I've put the surface energy and work function of 7 films with (010) faces into the table below. The figures come from PBEsol calculations run in Quantum ESPRESSO.

```
crystal       crystal structure   film  surface energy (J/m²)  work function (eV)
TiNbS4(010)                Cmmm  8.4 Å                    0.4                5.25
NbWO4(010)                 Cmmm  7.0 Å                    1.1                5.23
TaIrSi(010)                Pnma  7.6 Å                    3.2                4.95
VNi2(010)                  Immm  5.3 Å                    3.3                4.58
TiGe2(010)                 Immm  7.0 Å                    1.6                4.30
Nb2AsP(010)                  Pc  9.6 Å                    2.2                4.02
Ca2GaSn(010)               Amm2  4.5 Å                    0.8                2.13
```

Of all the crystals here, TiNbS4(010) has the largest work function (5.25 eV) and Ca2GaSn(010) the smallest (2.13 eV). The work function does not follow the surface energy in any clear way in this set.